This page lists the c-axis product of resistivity and mean free path and basal-plane Drude plasma energy of 11 crystals of space group I4_1/amd. I calculated all values with PBEsol in Quantum ESPRESSO.

```json
[
  {"crystal": "NbB2", "c-axis product of resistivity and mean free path (×10⁻¹⁶ Ω m²)": 6.54, "basal-plane Drude plasma energy (eV)": 8.28},
  {"crystal": "PtRh", "c-axis product of resistivity and mean free path (×10⁻¹⁶ Ω m²)": 4.37, "basal-plane Drude plasma energy (eV)": 8.42},
  {"crystal": "Sc2O", "c-axis product of resistivity and mean free path (×10⁻¹⁶ Ω m²)": 15.79, "basal-plane Drude plasma energy (eV)": 2.66},
  {"crystal": "Sc2N", "c-axis product of resistivity and mean free path (×10⁻¹⁶ Ω m²)": 12.97, "basal-plane Drude plasma energy (eV)": 2.52},
  {"crystal": "MoB2", "c-axis product of resistivity and mean free path (×10⁻¹⁶ Ω m²)": 10.20, "basal-plane Drude plasma energy (eV)": 7.92},
  {"crystal": "CuPt", "c-axis product of resistivity and mean free path (×10⁻¹⁶ Ω m²)": 10.51, "basal-plane Drude plasma energy (eV)": 4.35},
  {"crystal": "TaB2", "c-axis product of resistivity and mean free path (×10⁻¹⁶ Ω m²)": 6.58, "basal-plane Drude plasma energy (eV)": 8.97},
  {"crystal": "Sc2C", "c-axis product of resistivity and mean free path (×10⁻¹⁶ Ω m²)": 30.83, "basal-plane Drude plasma energy (eV)": 1.94},
  {"crystal": "AlPt", "c-axis product of resistivity and mean free path (×10⁻¹⁶ Ω m²)": 21.02, "basal-plane Drude plasma energy (eV)": 6.59},
  {"crystal": "AgPt", "c-axis product of resistivity and mean free path (×10⁻¹⁶ Ω m²)": 11.72, "basal-plane Drude plasma energy (eV)": 4.28},
  {"crystal": "Sn", "c-axis product of resistivity and mean free path (×10⁻¹⁶ Ω m²)": 9.22, "basal-plane Drude plasma energy (eV)": 9.48}
]
```

Sorting by basal-plane Drude plasma energy puts the crystals roughly, but not exactly, in order of falling c-axis product of resistivity and mean free path. One exception is AlPt: its basal-plane Drude plasma energy is higher than that of Sc2N (6.59 eV against 2.52 eV), yet its c-axis product of resistivity and mean free path is larger (21.02 ×10⁻¹⁶ Ω m² against 12.97 ×10⁻¹⁶ Ω m²). I also found Sn and NbB2 going against it. With 9.48 eV against 8.28 eV, Sn has a higher basal-plane Drude plasma energy than NbB2, while its c-axis product of resistivity and mean free path of 9.22 ×10⁻¹⁶ Ω m² is larger than that of NbB2, which is 6.54 ×10⁻¹⁶ Ω m². Averaged over the 3 crystals that contain scandium, the c-axis product of resistivity and mean free path is 19.86 ×10⁻¹⁶ Ω m², against 10.02 ×10⁻¹⁶ Ω m² for the rest. C-axis product of resistivity and mean free path ranges from 4.37 ×10⁻¹⁶ Ω m² for PtRh up to 30.83 ×10⁻¹⁶ Ω m² for Sc2C.